For 11 crystals of space group C2/m, the table reports the density and volume per atom. These are calculated values: GPAW was used with PBEsol throughout.

| crystal | density (g/cm³) | volume per atom (Å³) |
|---|---|---|
| LiPSe2 | 4.126 | 19.71 |
| Rb2CaHfSe4 | 5.164 | 28.35 |
| MoP2 | 6.102 | 14.32 |
| CaZrNi4Ge4 | 7.173 | 15.20 |
| Cd5TeSe4 | 7.215 | 23.14 |
| Zr2HfCo6Si6 | 7.425 | 13.17 |
| NbWSi2Ge2 | 9.033 | 14.65 |
| Hf3N4 | 10.802 | 12.99 |
| Ta2Nb3WC6 | 11.453 | 10.83 |
| ReMo4 | 12.485 | 15.16 |
| NiCu2Pt | 12.992 | 12.17 |

The density ranges from 4.126 g/cm³ for LiPSe2 to 12.992 g/cm³ for NiCu2Pt. In most cases, a crystal whose density is higher has a volume per atom that is smaller, although there are exceptions.

ReMo4 and Zr2HfCo6Si6 go against this tendency. The density of ReMo4 (12.485 g/cm³) is higher than that of Zr2HfCo6Si6 (7.425 g/cm³), yet its volume per atom (15.16 Å³) is larger than the volume per atom of Zr2HfCo6Si6 (13.17 Å³). ReMo4 is denser than Zr2HfCo6Si6 even though its volume per atom is larger. The reason is that its atoms are heavier on average, 114.0 u against 58.9 u. Averaged over the 3 crystals that contain selenium, the density is 5.502 g/cm³. For the remaining crystals the mean is 9.683 g/cm³.